# Density and mean nearest-neighbour distance of crystals that contain titanium

We now look at 17 crystals that contain titanium. Their density and mean nearest-neighbour distance, as given below, come from TPSS calculations carried out in VASP 6.6.1. The mean atomic mass is not a calculated result. It follows directly from the chemical formula.

```json
[
  {"crystal": "TiIrWMo (F-43m)", "density (g/cm³)": 14.2, "mean nearest-neighbour distance (Å)": 2.70, "mean atomic mass (u)": 130},
  {"crystal": "TiTaN (P4/nmm)", "density (g/cm³)": 10.7, "mean nearest-neighbour distance (Å)": 2.21, "mean atomic mass (u)": 81},
  {"crystal": "Ti3NbCo12 (Cmmm)", "density (g/cm³)": 8.7, "mean nearest-neighbour distance (Å)": 2.50, "mean atomic mass (u)": 59},
  {"crystal": "TiSn2Pb3O9 (Pm)", "density (g/cm³)": 8.6, "mean nearest-neighbour distance (Å)": 2.07, "mean atomic mass (u)": 70},
  {"crystal": "HfTiSn2O6 (Fm-3m)", "density (g/cm³)": 7.2, "mean nearest-neighbour distance (Å)": 2.15, "mean atomic mass (u)": 56},
  {"crystal": "Ti2Cd (I4/mmm)", "density (g/cm³)": 6.4, "mean nearest-neighbour distance (Å)": 2.82, "mean atomic mass (u)": 69},
  {"crystal": "CaTi2PbO6 (I-42m)", "density (g/cm³)": 6.2, "mean nearest-neighbour distance (Å)": 2.08, "mean atomic mass (u)": 44},
  {"crystal": "CaZrTiPbO6 (F-43m)", "density (g/cm³)": 6.1, "mean nearest-neighbour distance (Å)": 2.14, "mean atomic mass (u)": 48},
  {"crystal": "Ba2ZrTiO6 (Fm-3m)", "density (g/cm³)": 6.1, "mean nearest-neighbour distance (Å)": 2.19, "mean atomic mass (u)": 51},
  {"crystal": "TiPbS3 (cubic perovskite)", "density (g/cm³)": 5.4, "mean nearest-neighbour distance (Å)": 2.57, "mean atomic mass (u)": 70},
  {"crystal": "TiN (WC type)", "density (g/cm³)": 5.2, "mean nearest-neighbour distance (Å)": 2.15, "mean atomic mass (u)": 31},
  {"crystal": "Sr2ZrTiO6 (P4/mmm)", "density (g/cm³)": 5.1, "mean nearest-neighbour distance (Å)": 2.16, "mean atomic mass (u)": 41},
  {"crystal": "ZrTi2NiSi4 (Pm)", "density (g/cm³)": 4.9, "mean nearest-neighbour distance (Å)": 2.42, "mean atomic mass (u)": 45},
  {"crystal": "TiS (NiAs type)", "density (g/cm³)": 4.5, "mean nearest-neighbour distance (Å)": 2.48, "mean atomic mass (u)": 40},
  {"crystal": "ZrTi3O8 (Immm)", "density (g/cm³)": 4.5, "mean nearest-neighbour distance (Å)": 1.98, "mean atomic mass (u)": 30},
  {"crystal": "TiSi (Cmmm)", "density (g/cm³)": 4.4, "mean nearest-neighbour distance (Å)": 2.63, "mean atomic mass (u)": 38},
  {"crystal": "Ca2ZrTiO6 (Fm-3m)", "density (g/cm³)": 4.1, "mean nearest-neighbour distance (Å)": 2.13, "mean atomic mass (u)": 32}
]
```

The highest density in the table belongs to TiIrWMo (14.2 g/cm³). The lowest density belongs to Ca2ZrTiO6 (4.1 g/cm³). Crystals with a higher mean atomic mass mostly have a higher density as well, although this is a tendency rather than a strict rule. An exception appears with TiPbS3 and HfTiSn2O6. The density of TiPbS3 is lower (5.4 g/cm³, against 7.2 g/cm³ for HfTiSn2O6), even though TiPbS3 has the higher mean atomic mass (70 u, against 56 u). The atoms of TiPbS3 are heavier than those of HfTiSn2O6, yet TiPbS3 is the less dense crystal. This is because its volume per atom, 21.416 Å³, exceeds that of HfTiSn2O6, 13.000 Å³, by enough to outweigh the heavier atoms.